**On the formation energy, mean nearest-neighbour distance and density of crystals of space group Pmmm**

The formation energy, mean nearest-neighbour distance and density of 10 crystals of space group Pmmm were calculated with WC by means of SIESTA 5.4.2. The values are reported in the table below. It should be borne in mind that the mean atomic mass is determined by the chemical formula alone and was not calculated.

| crystal | formation energy (eV/atom) | mean nearest-neighbour distance (Å) | density (g/cm³) | mean atomic mass (u) |
|---|---|---|---|---|
| Re3MoO12 | -1.80 | 1.87 | 6.55 | 53 |
| GeSnO4 | -1.51 | 1.98 | 6.29 | 43 |
| HfTi3Si4 | -0.57 | 2.63 | 6.00 | 54 |
| ZrTi2NbSi4 | -0.54 | 2.60 | 5.25 | 49 |
| ZrVPd2Si4 | -0.53 | 2.61 | 6.75 | 58 |
| Ti3TaSi4 | -0.53 | 2.59 | 6.20 | 55 |
| Ta2AuPd | -0.19 | 2.78 | 16.82 | 166 |
| Na6CS | 0.09 | 2.60 | 1.41 | 23 |
| Ta2AgAu | 0.14 | 2.85 | 16.19 | 167 |
| LiTa2Au | 0.23 | 2.70 | 14.41 | 141 |

The mean nearest-neighbour distance tends to be larger where the formation energy is higher. The tendency does not hold for Ti3TaSi4 and HfTi3Si4. Here Ti3TaSi4 has the higher formation energy (-0.53 eV/atom, against -0.57 eV/atom for HfTi3Si4), but its mean nearest-neighbour distance, 2.59 Å, is smaller than the 2.63 Å found for HfTi3Si4.

When the 3 crystals that contain gold are taken separately, their formation energies average 0.06 eV/atom. The other crystals average -0.77 eV/atom. The formation energy ranges from -1.80 eV/atom for Re3MoO12 to 0.23 eV/atom for LiTa2Au.